**Computed maximum zone-centre phonon frequency without LO shift and bulk modulus, crystals that contain oxygen**

Entries: 8 crystals that contain oxygen. Columns: maximum zone-centre phonon frequency without LO shift and bulk modulus, as calculated with LDA in the unnamed code.

| crystal | structure | max. phonon at Γ, no LO shift (cm⁻¹) | bulk modulus (GPa) |
|---|---|---|---|
| ScPO4 | I-4 | 1101 | 97.67 |
| Na2TaNbO6 | P4/mmm | 907 | 212.63 |
| BaLaZr2O6 | Fm-3m | 812 | 181.83 |
| BaSrTiSnO6 | Pmm2 | 787 | 164.37 |
| HfCd2SnO6 | C2/m | 764 | 200.10 |
| LaAl2BiO6 | P4/mmm | 718 | 220.32 |
| CaBiAsO6 | P312 | 658 | 113.36 |
| ScInCdO4 | R3m | 596 | 160.05 |

This table shows no consistent relation between the bulk modulus and the maximum zone-centre phonon frequency without LO shift. LaAl2BiO6 has the highest bulk modulus (220.32 GPa), ScPO4 the lowest (97.67 GPa).